**Table of band gap and effective electron mass for crystals of two elements**

This table covers band gap and effective electron mass for 7 crystals of two elements. The numbers come from calculations. They were run in VASP 6.6.1 with LDA+SOC.

```
crystal               band gap (eV)  electron mass (mₑ)
Li2S (antifluorite)           3.104                0.38
Li2Se (antifluorite)          2.619                0.36
Li2Te (antifluorite)          2.011                0.34
AlP (zinc blende)             1.406                0.31
GaP (zinc blende)             1.369                0.30
BP (zinc blende)              1.148                0.31
InP (zinc blende)             0.564                0.05
```

Among these crystals, Li2S has the largest effective electron mass. InP has the smallest one. The effective electron mass and the band gap tend to rise together. A larger effective electron mass usually comes with a larger band gap. Some crystals may not follow. Not every pair fits. BP has the larger effective electron mass, 0.31 mₑ compared with 0.30 mₑ for GaP. Its band gap, 1.148 eV, is smaller than the 1.369 eV of GaP.